Calculated density and mean nearest-neighbour distance of crystals that contain titanium

This table holds calculated density and mean nearest-neighbour distance for 18 crystals that contain titanium. The calculations used PBEsol and were run in Quantum ESPRESSO. The mean atomic mass needs no calculation. It is fixed by the formula.

```
crystal      structure  mean atomic mass (u)  density (g/cm³)  mean nearest-neighbour distance (Å)
TiTaWN3             Pm                  75.8           12.562                                 2.15
Hf2Ti2ZnAu          Cm                 119.2           11.165                                 2.79
Ti2CuPt         P4/mmm                  88.6           10.058                                 2.65
Ti2Al6CuPt3       Cmmm                  75.5            8.670                                 2.69
TiAlRu2        Heusler                  69.2            8.415                                 2.61
Ti2WMoSe2S2       P3m1                  74.7            8.202                                 2.46
HfTiV2C2N2      P4/mmm                  47.5            8.050                                 2.06
Ti3SnPb2O9      P4/mmm                  54.7            7.580                                 2.12
Zr3Ti2Ge3     P6_3/mcm                  73.4            6.913                                 2.71
Ti2CoCu         P4/mmm                  54.6            6.848                                 2.58
Sr2TiPbO6         I4/m                  52.6            6.658                                 2.09
ZrTiCd2O6           R3                  46.0            6.138                                 2.03
ZrTiSiGe          Pmm2                  60.0            6.033                                 2.68
YTi3N            Pm-3m                  49.3            5.238                                 2.31
Ti6AlInC2        Fm-3m                  45.3            5.187                                 2.26
TiCrAlC          P-3m1                  34.7            4.756                                 2.19
SrCaTi2O6        I-42m                  31.9            4.646                                 2.06
SrCaTi2O6         Amm2                  31.9            4.546                                 2.01
```

- Crystals with a higher density mostly have a higher mean atomic mass as well.
- Compare HfTiV2C2N2 with ZrTiSiGe. The density is 8.050 g/cm³ for HfTiV2C2N2 and 6.033 g/cm³ for ZrTiSiGe. The mean atomic mass is 47.5 u for HfTiV2C2N2 and 60.0 u for ZrTiSiGe, so HfTiV2C2N2 has the lower mean atomic mass despite its higher density.
- Density equals mean atomic mass over volume per atom. For ZrTiSiGe the mass is larger, but the volume per atom is also larger: 16.5 Å³ compared with 9.8 Å³ for HfTiV2C2N2. The volume wins, so ZrTiSiGe is less dense.
- Of the crystals listed, 3 contain strontium. Their mean density is 5.283 g/cm³, against 7.721 g/cm³ for the others.